Calculations with PBE in Elk supplied the band gaps shown below for 11 crystals of space group P-4m2 that contain tellurium. The geometries were taken from an earlier relaxation with PBEsol. Unlike the other columns, the mean atomic mass comes from the formula rather than from the calculations. Calculations with PBE usually underestimate band gaps relative to measured values.

```
crystal,band gap (eV),mean atomic mass (u)
Mg4Te3Se,2.224,70
MgZnTe2,1.625,86
MgCdTe2,1.529,98
Zn2TeSe,1.009,84
Cd4Te3Se,0.622,114
Cd2TeS,0.545,96
Cd2TeSe,0.513,108
ZnPbTe2,0.208,132
HgZnTe2,0.152,130
AgInTe2,0.000,119
HgCdTe2,0.000,142
```

As a rule, though not without exceptions, the crystals whose mean atomic mass is higher have the smaller band gap. The tendency does not hold for ZnPbTe2 and AgInTe2. With a mean atomic mass of 132 u, ZnPbTe2 exceeds AgInTe2 (119 u), while its band gap of 0.208 eV is larger than the 0.000 eV of AgInTe2. Splitting the table gives a mean band gap of 1.793 eV for the 3 crystals that contain magnesium and of 0.381 eV for all others.